**Calculated volume per atom, maximum atomic spin moment and degree of spin polarisation near the Fermi level for crystals of three elements**

The following table holds calculated values of the volume per atom, maximum atomic spin moment and degree of spin polarisation near the Fermi level for 10 crystals of three elements. The calculations were done with PBE in Quantum ESPRESSO. Volumes calculated with PBE are usually slightly larger than measured ones, so the densities come out slightly too low.

```
crystal           volume per atom (Å³)  max. spin moment of an atom (μB)  degree of spin polarisation (%)
TiCrN2 (P4/mmm)                    9.3                             2.142                             10.7
Mn3Ru3Ge2 (Amm2)                  13.4                             2.627                             11.4
TaCrN2 (P4/mmm)                   10.0                             2.263                             12.9
SrMnSn2 (I4/mmm)                  28.4                             3.484                             15.9
CoNiRu (P3m1)                     12.1                             1.687                             18.9
MnCrTe2 (P4/mmm)                  23.8                             4.255                             28.1
Mn2TeO (P3m1)                     19.4                             3.788                             39.1
FeCoPd2 (Cmmm)                    13.6                             3.108                             69.6
Co2PdPt (P4/mmm)                  13.4                             2.007                             73.1
Li2FeTe2 (P-4m2)                  25.9                             3.329                             97.5
```

Of all crystals listed, SrMnSn2 has the largest volume per atom, at 28.4 Å³, and TiCrN2 the smallest, at 9.3 Å³. Where the volume per atom is larger, the maximum atomic spin moment is mostly larger too. An exception is seen with SrMnSn2 and MnCrTe2: SrMnSn2 has the larger volume per atom (28.4 Å³ against 23.8 Å³), yet its maximum atomic spin moment (3.484 μB) is smaller than that of MnCrTe2 (4.255 μB). A mean volume per atom of 23.0 Å³ is found for the 3 crystals that contain tellurium, compared with 14.3 Å³ for the rest. For FeCoPd2 and Co2PdPt, the volume per atom is nearly the same, 13.6 Å³ against 13.4 Å³. Their maximum atomic spin moments, however, are clearly different, 3.108 μB against 2.007 μB.